The table lists 14 crystals of space group P4mm that contain nitrogen with their Young's modulus, density of states near the Fermi level, elastic constant C11 and lattice parameter c, calculated with PBEsol in the unnamed code.

```
crystal	Young's modulus (GPa)	DOS within 0.2 eV of the Fermi level (states/eV per atom)	C11 (GPa)	c (Å)
TaWMo2N2	430.8	0.35	563	7.7314
Ti3VCN3	488.5	0.47	548	8.3725
TiNbCN	482.8	0.39	542	8.6667
ZrTiNb2N4	418.4	0.42	535	8.7753
HfTi3CN3	464.3	0.35	530	8.6554
TiMoCN	423.4	0.53	522	8.5803
ZrTi2TaN4	424.2	0.40	511	8.6846
HfTi2MoN4	369.6	0.48	507	8.6102
ZrTaNb2N4	351.7	0.41	501	8.9514
ZrHfTi2N4	423.9	0.38	499	8.7376
ZrHf2TiN4	418.8	0.35	494	8.8980
Ti2TaWN2	290.9	0.81	432	7.7819
Hf2TaWN2	173.3	0.83	351	9.2790
Zr2TaWN2	178.1	0.80	319	9.5328
```

A higher Young's modulus tends to go with a lower density of states near the Fermi level, though not in every case. Ti3VCN3 and ZrHf2TiN4 run against this. Ti3VCN3 has the higher Young's modulus (488.5 GPa against 418.8 GPa), but its density of states near the Fermi level, 0.47 states/eV per atom, is higher than the 0.35 states/eV per atom of ZrHf2TiN4. A mean density of states near the Fermi level of 0.70 states/eV per atom is found for the 4 crystals that contain tungsten, against 0.42 states/eV per atom for the rest. Ti2TaWN2 0.81 states/eV per atom, Zr2TaWN2 0.80 states/eV per atom, Hf2TaWN2 0.83 states/eV per atom: one element moves down its group, and the density of states near the Fermi level goes up at some steps and down at others.